**Lattice parameter a and density across crystals of space group P6_322**

This table holds calculated values of the lattice parameter a and density for 10 crystals of space group P6_322. The calculations were done in the unnamed code at the HSE06 level.

```
crystal   a (Å)  density (g/cm³)
W3N       5.054             18.0
Mo3N      5.021              9.7
MgNi2Te3  7.082              7.1
Zr3N      5.644              6.6
Al5W      4.880              5.8
BaGa2O4   5.328              5.0
Ca2ZnTe3  7.543              4.9
Ti3N      5.111              4.8
Al5Mo     4.880              4.2
BaAl2O4   5.208              4.1
```

The highest density in the table belongs to W3N (18.0 g/cm³). The lowest density belongs to BaAl2O4 (4.1 g/cm³). For this set of crystals, the density and the lattice parameter a vary without any clear link between them. The mean density is 9.8 g/cm³ among the 4 crystals that contain nitrogen and 5.2 g/cm³ among the rest.